# Computed formation energy and basal-plane lattice thermal conductivity at 300 K for a set of crystals of space group P6_3/mmc that contain oxygen

Here we look at 10 crystals of space group P6_3/mmc that contain oxygen. Their formation energy and basal-plane lattice thermal conductivity at 300 K, as listed below, are results of calculations with PBEsol, performed in VASP.

| crystal | formation energy (eV/atom) | basal-plane lattice thermal conductivity at 300 K (W/(m K)) |
|---|---|---|
| CoAgO2 | -0.864 | 77.5 |
| InAgO2 | -1.107 | 15.5 |
| InCuO2 | -1.189 | 21.8 |
| GaInO3 | -1.828 | 21.8 |
| Ga2O3 | -1.899 | 6.4 |
| AlAuO2 | -1.978 | 41.2 |
| AlAgO2 | -2.062 | 45.5 |
| YAgO2 | -2.348 | 11.7 |
| NaNbO2 | -2.360 | 42.5 |
| LiNbO2 | -2.533 | 31.0 |

Among these crystals, the formation energy is highest for CoAgO2 and lowest for LiNbO2, with values of -0.864 eV/atom and -2.533 eV/atom respectively. If we compare formation energy and basal-plane lattice thermal conductivity at 300 K, no consistent pattern emerges in this set. Although YAgO2 and NaNbO2 have almost equal formation energy, -2.348 eV/atom and -2.360 eV/atom, their values of basal-plane lattice thermal conductivity at 300 K are clearly different, 11.7 W/(m K) and 42.5 W/(m K).